# Table of minimum optical phonon frequency and shear modulus for crystals of space group P2_1/c that contain oxygen

For 9 crystals of space group P2_1/c that contain oxygen we calculated the minimum optical phonon frequency and shear modulus with MACE-MPA-0+D3(BJ), using MACE, and the results are collected in the following table. Note for the mean atomic mass: it comes from the formula alone, not from the calculations.

```
crystal    min. optical phonon at Γ (cm⁻¹)  mean atomic mass (u)  shear modulus (GPa)
ZrGeO4                               65.25                  38.0                97.19
Y2MgZrO6                             93.71                  38.9                85.30
Y2ZrZnO6                             57.26                  43.0                74.11
ScTaPb2O6                           −27.46                  73.6                65.26
La2CdSnO6                            61.23                  60.5                50.15
Sr2TaBiO6                          −148.70                  66.1                48.49
Y2ZrHgO6                             50.57                  56.6                41.71
CaMgO4                              118.35                  21.4                40.91
NaTeHO4                              40.20                  30.8                11.44
```

As a rule of thumb for this table, the mean atomic mass is lower in crystals whose minimum optical phonon frequency is higher. Not every pair fits. La2CdSnO6 has a minimum optical phonon frequency of 61.23 cm⁻¹ and NaTeHO4 one of 40.20 cm⁻¹, so the minimum optical phonon frequency of La2CdSnO6 is higher, but the mean atomic mass of La2CdSnO6 is higher: 60.5 u, compared with 30.8 u for NaTeHO4. Of the crystals in the table, CaMgO4 has the highest minimum optical phonon frequency, at 118.35 cm⁻¹, and Sr2TaBiO6 has the lowest minimum optical phonon frequency, at −148.70 cm⁻¹. In the table, a negative phonon frequency stands for an imaginary one. An imaginary frequency means that the structure is not stable in this form.